Below are formation energy and maximum zone-centre phonon frequency without LO shift of 12 crystals of space group P-4m2 that contain sulfur. They come from PET-OMat-S calculations run in UPET.

```
crystal      formation energy (eV/atom)  max. phonon at Γ, no LO shift (cm⁻¹)
Zn2TeS                           -0.587                                 247.4
Li2VS2                           -0.962                                 409.8
Ba3Sr3Sn2S2                      -1.028                                 279.2
HfMoS4                           -0.697                                 370.4
Nb3SnS8                          -0.525                                 371.3
CdCuS2                           -0.343                                 281.3
CuInS2                           -0.495                                 289.0
Ba3Sr3Pb2S2                      -1.015                                 266.2
Ba3Sr3Ge2S2                      -0.838                                 276.9
TiMoS4                           -0.555                                 383.3
HgSnS2                           -0.134                                 208.5
YCuS2                            -1.210                                 306.8
```

Between the formation energy and the maximum zone-centre phonon frequency without LO shift, this table shows no clear connection. The highest formation energy belongs to HgSnS2. The lowest belongs to YCuS2.